The table below lists the maximum gap near the Fermi level and change in volume per atom of 10 point defects in crystals that contain molybdenum, all calculated with r2SCAN+rVV10 in the unnamed plane-wave code.

```
crystal,crystal structure,defect,max. gap near the Fermi level (eV),change in volume (%)
MoTe2,P6_3/mmc,2.78% Se,0.87,-0.47
WMo3Te7Se,P3m1,"Cl-doped, cell of 48 atoms",0.21,-0.79
MoSe2,P6_3/mmc,"Mg-doped, cell of 24 atoms",0.41,1.73
WMoSe4,P-6m2,"Ga-doped, cell of 24 atoms",0.59,2.05
WMo2Te4Se2,P3m1,"P-doped, cell of 63 atoms",0.28,-0.47
Sr3MoO6,P2_1/c,"S-doped, cell of 40 atoms",2.19,1.74
MoO3,Pnma,25% Li,1.32,2.94
CaMo2PbO8,I-4,"V-doped, cell of 24 atoms",2.34,-4.70
WMo3Te7S,Cm,"Cl-doped, cell of 48 atoms",0.62,-1.01
WMoO6,Pm,"F-doped, +3% biaxial strain in the (001) plane, cell of 32 atoms",1.80,0.53
```

The change in volume per atom and the maximum gap near the Fermi level do not seem to follow each other here in any clear way. The largest change in volume per atom in the table belongs to MoO3 with 25% Li (2.94 %). The smallest belongs to V-doped CaMo2PbO8 (−4.70 %). A useful pair to look at is Mg-doped MoSe2 and S-doped Sr3MoO6. With a change in volume per atom of 1.73 % and 1.74 % they are close, yet the maximum gap near the Fermi level is 0.41 eV for Mg-doped MoSe2 and 2.19 eV for S-doped Sr3MoO6.